The calculations covered 8 point defects in crystals that contain carbon. They were done in UPET 0.3.1 with PET-MAD-S 1.6. The table records the change in volume per atom and distance to the site's neighbours for each.

| crystal | crystal structure | defect | change in volume (%) | mean distance to neighbours (Å) |
|---|---|---|---|---|
| SiC | R3m | 14.3% N | -1.16 | 1.894 |
| Si5C | Imm2 | 11.1% B | 0.79 | 2.027 |
| TaC | rock salt | 6.25% Al | -0.84 | 2.166 |
| Ti2CN | I4_1/amd | 25% B | 1.16 | 2.169 |
| GePb4C3 | P-4m2 | 8.33% B | 0.24 | 2.342 |
| Si3Ge2SnC2 | Pm | 12.5% P | 3.42 | 2.382 |
| Hf2CN | R-3m | 6.25% P | 1.41 | 2.435 |
| Ti3CN2 | P-3m1 | 25% P | 8.91 | 2.537 |

Of all the crystals, Ti3CN2 with 25% P reached the largest distance to the site's neighbours: 2.537 Å. SiC with 14.3% N had the smallest distance to the site's neighbours: 1.894 Å. Distance to the site's neighbours and change in volume per atom tended to rise together. A larger distance to the site's neighbours usually came with a larger change in volume per atom.

An exception appeared with TaC with 6.25% Al. Its distance to the site's neighbours of 2.166 Å exceeded the 2.027 Å of Si5C with 11.1% B. Its change in volume per atom of -0.84 % was nonetheless smaller than that of Si5C with 11.1% B, which was 0.79 %. The mean distance to the site's neighbours was 2.101 Å for the 3 crystals that contain silicon. It was 2.330 Å for all other crystals.